## Calculated degree of spin polarisation near the Fermi level and maximum atomic spin moment of crystals that contain chromium

Listed here are 9 crystals that contain chromium with their degree of spin polarisation near the Fermi level and maximum atomic spin moment, calculated with PBE in GPAW.

| crystal | degree of spin polarisation (%) | max. spin moment of an atom (μB) |
|---|---|---|
| CrSi2 (fluorite) | 6.50 | 2.3 |
| MnCrB8 (P2/m) | 34.17 | 0.6 |
| TiCrPb2O6 (P4/mmm) | 100.00 | 1.9 |
| CrMoSe6 (Fm-3m) | 24.08 | 1.9 |
| LaMnCrGe2 (I-4m2) | 36.34 | 2.5 |
| VCr2Te4 (C2/m) | 81.82 | 3.1 |
| CaCrB2O6 (R-3) | 100.00 | 2.0 |
| Zn2CrTe3 (Imm2) | 100.00 | 3.4 |
| Li3Zn3Cr2 (P4mm) | 13.60 | 3.4 |

Across the table, the maximum atomic spin moment does not predict the degree of spin polarisation near the Fermi level in any clear way. Whether every crystal here can be made is not shown by calculations of this kind. Some of them exist only on paper.